Logged here are 13 crystals of four elements with their band gaps, computed at the PBEsol level using SIESTA. Before these calculations, all structures were relaxed with HSE06. The column of mean atomic mass comes from the chemical formula, not from the calculations.

```
crystal      structure  band gap (eV)  mean atomic mass (u)
Mg2CdHg2Te5      I-4m2          0.704                   120
LaLuAl2O6        P-3m1          3.214                    46
LaZnPO          P4/nmm          0.701                    63
NaFeSb2O6           R3          0.679                    42
ZnCu2GeS4           P1          0.552                    49
Mg2CdHg2Te5       C222          0.723                   120
YBiSeO2           Cmcm          1.375                    82
Sr2TaAlO6        Fm-3m          3.583                    48
AlGaCu2Se4         I-4          0.606                    67
ZrHfTi2O8         Cmmm          2.093                    41
AlGaCu2Se4      P222_1          0.588                    67
BaY2NiO5          Immm          0.000                    50
CsRbPb2Br6      P4/mmm          1.607                   111
```

As far as this table goes, knowing the mean atomic mass of a crystal tells one little about its band gap. For band gap, the extremes are Sr2TaAlO6 at 3.583 eV and BaY2NiO5 at 0.000 eV, the former being the largest and the latter the smallest in the set.